Formation energy, static permittivity and minimum direct gap of crystals of space group R3m that contain sulfur

The formation energy, static permittivity and minimum direct gap given here for 10 crystals of space group R3m that contain sulfur come from PBE calculations in the unnamed code.

```
crystal     formation energy (eV/atom)  static relative permittivity  minimum direct gap (eV)
MgZn2Cd2S5                       -0.85                          9.28                    1.518
Be3CdTe2S2                       -0.52                          9.75                    1.380
ZnPbSeS                          -0.56                         16.03                    1.464
Al2CS                            -0.48                         11.23                    1.824
MgBe3Te2S2                       -0.72                          8.80                    1.765
MgZn4S5                          -0.94                          8.87                    2.150
ZnS                              -0.82                          9.31                    2.040
ZnPb3Se3S                        -0.46                         14.48                    1.479
Zn2SeS                           -0.75                         10.16                    1.352
ZnBe3Se3S                        -0.80                          8.50                    2.643
```

The highest static permittivity belongs to ZnPbSeS (16.03), the lowest static permittivity to ZnBe3Se3S (8.50). As a rule, the formation energy is higher where the static permittivity is higher. The tendency fails for ZnS compared with MgBe3Te2S2: static permittivity 9.31 against 8.80, yet formation energy -0.82 eV/atom against -0.72 eV/atom, so its formation energy is lower despite its higher static permittivity. Of the crystals, 4 contain selenium. Their mean static permittivity is 12.29, against 9.54 for the rest. For MgBe3Te2S2 the static permittivity is 8.80 and the formation energy is -0.72 eV/atom. For MgZn4S5 they are 8.87 and -0.94 eV/atom, so only the formation energy differs clearly.